Listed below are 7 indium vacancies with their density of states near the Fermi level and defect formation energy, as calculated with PBEsol in GPAW 26.7.0.

```
crystal      crystal structure                                       defect  DOS within 0.4 eV of the Fermi level (states/eV per atom)  defect formation energy (eV)
InTe                 rock salt                 In vacancy, cell of 31 atoms                                                       0.41                           0.5
GaInSe2                 P4/mmm                 In vacancy, cell of 31 atoms                                                       0.36                           0.1
Sc3In               Cu3Au type                 In vacancy, cell of 31 atoms                                                       1.57                           2.6
GaIn3Sb2As2                 Pm   In vacancy (site 2 of 3), cell of 31 atoms                                                       0.23                           1.5
AlIn2Sb2N                 P3m1   In vacancy (4-fold site), cell of 23 atoms                                                       0.30                           0.6
MgIn2                   I4/mmm                 In vacancy, cell of 26 atoms                                                       0.43                           0.4
GaIn5As6                  Amm2  In vacancy (next to 6 As), cell of 23 atoms                                                       0.35                           0.9
```

The density of states near the Fermi level ranged from 0.23 states/eV per atom for the In vacancy in GaIn3Sb2As2 to 1.57 states/eV per atom for the In vacancy in Sc3In. Sorting the crystals by density of states near the Fermi level left their values of defect formation energy without any clear pattern.